Calculated density of states near the Fermi level, Fermi velocity and degree of spin polarisation near the Fermi level of crystals that contain cobalt

This entry gives the calculated density of states near the Fermi level, Fermi velocity and degree of spin polarisation near the Fermi level for 12 crystals that contain cobalt, obtained with PW91 in FLEUR MaX-R8.1. The crystal structures come from an earlier relaxation with a different method, PBEsol.

| crystal | structure | DOS within 0.2 eV of the Fermi level (states/eV per atom) | mean Fermi velocity (×10⁵ m/s) | degree of spin polarisation (%) |
|---|---|---|---|---|
| Co2Pd | P-3m1 | 0.83 | 3.88 | 60.0 |
| Co2RhRu | P3m1 | 1.05 | 3.66 | 8.3 |
| Co2NiPt | Cmmm | 1.07 | 3.29 | 66.9 |
| CoOs | CsCl type | 1.61 | 3.11 | 63.3 |
| CoNiPd | P3m1 | 1.19 | 3.10 | 71.4 |
| Co3Pd | Cmmm | 1.16 | 2.87 | 75.9 |
| FeCo | Cmme | 1.08 | 2.84 | 53.5 |
| Co2W | P-3m1 | 1.34 | 2.80 | 40.5 |
| MnFeCo | Fmm2 | 1.54 | 2.43 | 8.3 |
| AlCo2Ag | Heusler | 1.25 | 2.17 | 66.8 |
| Co2W | I4/mmm | 1.39 | 1.88 | 34.4 |
| Co2NiSn | F-43m | 1.54 | 1.76 | 69.1 |

Compare Co2RhRu and Co2NiPt. Their densities of states near the Fermi level almost agree, 1.05 states/eV per atom against 1.07 states/eV per atom, but their degrees of spin polarisation near the Fermi level differ clearly, 8.3 % against 66.9 %. The table reveals no clear link between the density of states near the Fermi level and the degree of spin polarisation near the Fermi level. Averaged over the 3 crystals that contain nickel, the degree of spin polarisation near the Fermi level is 69.1 %. The remaining crystals average 45.7 %.